Crystals that contain niobium: formation energy, maximum zone-centre phonon frequency without LO shift and volume per atom

We calculated the formation energy, maximum zone-centre phonon frequency without LO shift and volume per atom of 14 crystals that contain niobium with MACE-MPA-0, using MACE. The results are shown in the table below.

| crystal | formation energy (eV/atom) | max. phonon at Γ, no LO shift (cm⁻¹) | volume per atom (Å³) |
|---|---|---|---|
| NbAl5AgW2 (Fmm2) | -0.0387 | 347 | 15.86 |
| TaNb2Ru9 (P-3m1) | -0.1410 | 189 | 15.07 |
| TaNbSi2 (R-3m) | -0.1455 | 353 | 16.46 |
| Ta3Nb4VC4 (P3m1) | -0.5551 | 607 | 13.64 |
| TaNb2C3 (Cmmm) | -0.5790 | 604 | 11.35 |
| Ta3NbS10 (Pmm2) | -0.6210 | 378 | 24.88 |
| TaNb3N4 (P3m1) | -0.7901 | 521 | 12.87 |
| HfNb2CN2 (I4mm) | -1.1717 | 573 | 11.37 |
| HfNbN2 (Pmmn) | -1.4641 | 612 | 11.24 |
| Ti3NbN4 (Cmmm) | -1.5786 | 585 | 9.87 |
| TaNbAg2O6 (P4/m) | -2.0296 | 828 | 12.68 |
| TiNbO4 (Pmma) | -2.8575 | 643 | 18.51 |
| Ca2NbAlO6 (P4/mmm) | -3.0253 | 750 | 11.99 |
| ZrHf2NbO8 (Pmm2) | -3.3437 | 672 | 11.30 |

The crystal with the highest formation energy is NbAl5AgW2 (-0.0387 eV/atom), and the one with the lowest formation energy is ZrHf2NbO8 (-3.3437 eV/atom). In this table, a higher formation energy mostly comes with a lower maximum zone-centre phonon frequency without LO shift. We should read this as a tendency, since not every pair of crystals follows it. Ta3Nb4VC4 does not follow this pattern. Its formation energy of -0.5551 eV/atom is higher than the -0.7901 eV/atom of TaNb3N4, yet its maximum zone-centre phonon frequency without LO shift, 607 cm⁻¹, is higher than that of TaNb3N4 (521 cm⁻¹). We find another exception in TaNb2C3 and HfNb2CN2. Although the formation energy is higher for TaNb2C3 (-0.5790 eV/atom) than for HfNb2CN2 (-1.1717 eV/atom), the maximum zone-centre phonon frequency without LO shift of TaNb2C3, 604 cm⁻¹, is higher than that of HfNb2CN2, which is 573 cm⁻¹.